Here the calculated density, formation energy and volume per atom are shown for 7 crystals that contain aluminium. The values come from MACE-MPA-0 calculations carried out in MACE. These results do not tell whether every crystal listed can actually be made. Some are known only from calculations.

```
crystal,structure,density (g/cm³),formation energy (eV/atom),volume per atom (Å³)
AlCd2Cu,Pm,7.035,0.04,18.608
AlCoCu2,R3m,7.269,-0.02,12.164
Al2Ga2Sb3P,Amm2,4.477,-0.21,27.339
Al5Ni2,R-3m,4.214,-0.26,14.201
Al6Sb3AsP2,P31m,3.620,-0.31,25.383
BaAlSiH,P3m1,3.850,-0.47,20.852
Al3Pd4Ge,R3,8.135,-0.79,14.780
```

The highest formation energy in the table belongs to AlCd2Cu (0.04 eV/atom), and the lowest to Al3Pd4Ge (-0.79 eV/atom). In this table, the formation energy and the density show no clear relation to each other.